This data set lists the formation energy and volume per atom of 12 crystals of space group P2, all calculated with PBEsol in VASP.

```
crystal        formation energy (eV/atom)  volume per atom (Å³)
Si4GeSn3                            0.127                 25.29
AuPdSn6Bi2                         −0.171                 25.23
Ti2Al5Ni                           −0.241                 15.04
Si2GeSnSe8                         −0.297                 29.76
Zn2SeS                             −0.578                 18.73
ZrTiVSi6                           −0.585                 14.22
Ca2Ag3AuSi2S8                      −0.813                 20.67
ZrHfCo3NiSi4                       −0.857                 13.12
Nb2GaInO8                          −2.384                 11.33
TaNbGa2O8                          −2.485                 10.62
Hf2TiSi3O12                        −3.066                 15.63
LaLuTa2O8                          −3.345                 12.60
```

Crystals with a larger volume per atom mostly have a higher formation energy as well, though not in every case. Compare Ca2Ag3AuSi2S8 with Ti2Al5Ni. Although Ca2Ag3AuSi2S8 has the larger volume per atom (20.67 Å³, against 15.04 Å³ for Ti2Al5Ni), its formation energy of −0.813 eV/atom is lower than the −0.241 eV/atom of Ti2Al5Ni. Among the crystals, 4 contain oxygen. Their mean formation energy is −2.820 eV/atom, compared with −0.427 eV/atom for the others.